Below are calculated values of the outward shift of the neighbours and maximum shift of a host atom for 13 point defects in crystals that contain vanadium. The method throughout was MACE-MPA-0, run in MACE 0.3.16.

```
crystal,crystal structure,defect,mean outward shift of neighbours (Å),max. shift of a host atom (Å)
VAlC2,R3m,"V vacancy, cell of 27 atoms",0.453,0.75
LuVO4,I4_1/a,"V vacancy, cell of 23 atoms",0.415,0.78
TaVO4,Cmmm,"Ta vacancy, cell of 23 atoms",0.254,0.34
HfTi2VO8,P2/m,"O vacancy (next to 2 Ti and 1 V), cell of 23 atoms",0.218,0.22
Hf2NbVO8,Cmm2,"O vacancy (site 2 of 4), cell of 23 atoms",0.181,0.32
LuVFeO4,R3m,"O vacancy (next to 3 Lu and 1 V), cell of 27 atoms",0.163,0.50
TiVO4,P-42_1m,"V vacancy, cell of 23 atoms",0.145,0.33
Sr2VGaO6,Fm-3m,"Ga vacancy, cell of 39 atoms",0.096,0.14
TaVC2,I4_1/amd,"V vacancy, cell of 31 atoms",0.079,0.08
Cs2SrV4O12,P4/mmm,"Cs vacancy, cell of 37 atoms",0.042,0.13
Ti3V2Si3,P6_3/mcm,"Ti-on-V antisite, cell of 32 atoms",0.031,0.04
Ti2VGeO8,Cmm2,"Ge-on-Ti antisite (site 2 of 2), cell of 24 atoms",-0.038,0.05
Hf2TiVO8,Cm,"V-on-Hf antisite (site 2 of 2), cell of 36 atoms",-0.054,0.17
```

For outward shift of the neighbours, the extremes are the V vacancy in VAlC2 at 0.453 Å and the V-on-Hf antisite in Hf2TiVO8 at -0.054 Å, the former being the largest and the latter the smallest in the set. On the whole, crystals with a larger outward shift of the neighbours also have a larger maximum shift of a host atom. The tendency is not without exceptions. Compare the V vacancy in TaVC2 and the V-on-Hf antisite in Hf2TiVO8. Although the V vacancy in TaVC2 has the larger outward shift of the neighbours (0.079 Å, with -0.054 Å for the V-on-Hf antisite in Hf2TiVO8), its maximum shift of a host atom is smaller, at 0.08 Å against 0.17 Å.